Crystals of space group Fd-3m and their mean nearest-neighbour distance, minimum optical phonon frequency and maximum zone-centre phonon frequency without LO shift

This table contains 11 crystals of space group Fd-3m. Their mean nearest-neighbour distance, minimum optical phonon frequency and maximum zone-centre phonon frequency without LO shift were computed with PET-OMat-S in UPET.

\begin{tabular}{lrrr}
\hline
crystal & mean nearest-neighbour distance (Å) & min. optical phonon at Γ (cm⁻¹) & max. phonon at Γ, no LO shift (cm⁻¹) \\
\hline
MgAl & 2.94 & 157.6 & 261.1 \\
LiCd & 2.92 & 110.6 & 305.1 \\
Zn2Re2O7 & 2.01 & -224.3 & 731.5 \\
Sc2Si2O7 & 1.86 & -53.2 & 839.8 \\
NaTl & 3.31 & 57.6 & 145.1 \\
NaRhO2 & 2.16 & 166.9 & 518.1 \\
MgZn & 2.86 & 93.6 & 258.4 \\
NaIn & 3.24 & 75.9 & 160.7 \\
RbRu2O6 & 2.05 & 24.4 & 621.7 \\
Gd2Ti2O7 & 2.05 & -87.2 & 734.5 \\
PtS2 & 2.40 & 93.8 & 345.3 \\
\hline
\end{tabular}

With 3.31 Å, the mean nearest-neighbour distance of NaTl is the largest in the table. That of Sc2Si2O7, 1.86 Å, is the smallest. A general tendency is observed for the maximum zone-centre phonon frequency without LO shift to fall as the mean nearest-neighbour distance rises. An exception is formed by MgAl and MgZn: MgAl has the larger mean nearest-neighbour distance (2.94 Å against 2.86 Å), yet its maximum zone-centre phonon frequency without LO shift is higher (261.1 cm⁻¹ against 258.4 cm⁻¹). A negative entry in the table of phonon frequencies is to be read as an imaginary frequency. Such a frequency indicates that the structure, in this form, is not stable.